I've put the volume per atom and formation energy of 16 crystals that contain hafnium into the table below. The figures come from SevenNet-0 calculations run in SevenNet 0.13.0. Unlike the other values, the mean atomic mass does not depend on the calculations, only on the formula.

```
crystal,structure,volume per atom (Å³),mean atomic mass (u),formation energy (eV/atom)
YHfC4,Pmmm,10.35,53,0.14
HfNi2Sb,P6_3/mmc,15.89,104,-0.54
Hf2Nb2WN5,Immm,11.17,80,-1.07
HfTiN,Cmmm,13.97,80,-1.30
HfSi3O8,R3m,20.07,33,-2.93
BaHf2PbO6,I-42m,14.51,80,-3.01
HfSi2O6,C222,17.32,37,-3.01
HfSiO4,C222_1,21.53,45,-3.07
HfTi3O8,I-42m,10.41,38,-3.12
ZrHfTi2O8,P-1,11.84,41,-3.24
BaSrHfTiO6,I-4,13.56,55,-3.28
Sr2ZrHfO6,R3m,14.54,54,-3.31
Zr2HfO6,Immm,11.21,51,-3.38
ZrHf2TiO8,I-42m,11.19,52,-3.38
Zr3HfO8,P-42m,11.62,48,-3.39
ZrHf2O6,P-3m1,11.05,60,-3.44
```

I can't see any clear relation between formation energy and mean atomic mass in this table. YHfC4 has the highest formation energy in the table, at 0.14 eV/atom, and ZrHf2O6 the lowest, at −3.44 eV/atom.

If you take the 12 crystals that contain oxygen, their mean formation energy comes to −3.21 eV/atom, against −0.69 eV/atom for the remainder. With a formation energy of −3.01 eV/atom, BaHf2PbO6 is very close to HfSiO4 at −3.07 eV/atom. Their mean atomic mass is another matter, at 80 u and 45 u respectively.